## Calculated mean nearest-neighbour distance, density and band gap for crystals of 6 elements

I ran PBEsol calculations in VASP 6.6.1 for 10 crystals of 6 elements and collected their mean nearest-neighbour distance, density and band gap in the table below.

\begin{tabular}{lrrrr}
\hline
crystal & structure & mean nearest-neighbour distance (Å) & density (g/cm³) & band gap (eV) \\
\hline
CaLi2MgAsPO8 & P3 & 1.76 & 3.40 & 4.333 \\
Li2MgPbAsPO8 & P3 & 1.78 & 5.06 & 4.243 \\
Na4InBH8Cl2O8 & P-4m2 & 1.38 & 2.53 & 3.474 \\
CsKAg4IBrCl4 & Pm & 2.72 & 4.37 & 2.091 \\
Al2GaInSb2AsP & Cm & 2.49 & 4.62 & 0.549 \\
BaCa2PbBiSbS & I4mm & 2.90 & 5.67 & 0.323 \\
BaSrLa2Cu2B2O10 & P4 & 1.84 & 6.00 & 0.000 \\
Ta2NbWMo2C3N3 & Cm & 2.16 & 12.23 & 0.000 \\
Mg3Cd2Hg5TeSeS8 & Pm & 2.51 & 5.70 & 0.000 \\
Al2InBSb2AsP & Pm & 2.36 & 4.67 & 0.000 \\
\hline
\end{tabular}

The density ranges from 2.53 g/cm³ for Na4InBH8Cl2O8 to 12.23 g/cm³ for Ta2NbWMo2C3N3. As a rule in this table, a higher density goes together with a smaller band gap. I note Li2MgPbAsPO8 against CsKAg4IBrCl4 as an exception: the density is 5.06 g/cm³ vs. 4.37 g/cm³, so the density of Li2MgPbAsPO8 is higher, while its band gap, 4.243 eV, is larger than the 2.091 eV I get for CsKAg4IBrCl4. Likewise, BaCa2PbBiSbS does not follow the trend when set against Al2InBSb2AsP: with 5.67 g/cm³ its density is higher than the 4.67 g/cm³ of Al2InBSb2AsP, and still its band gap is larger (0.323 eV vs. 0.000 eV).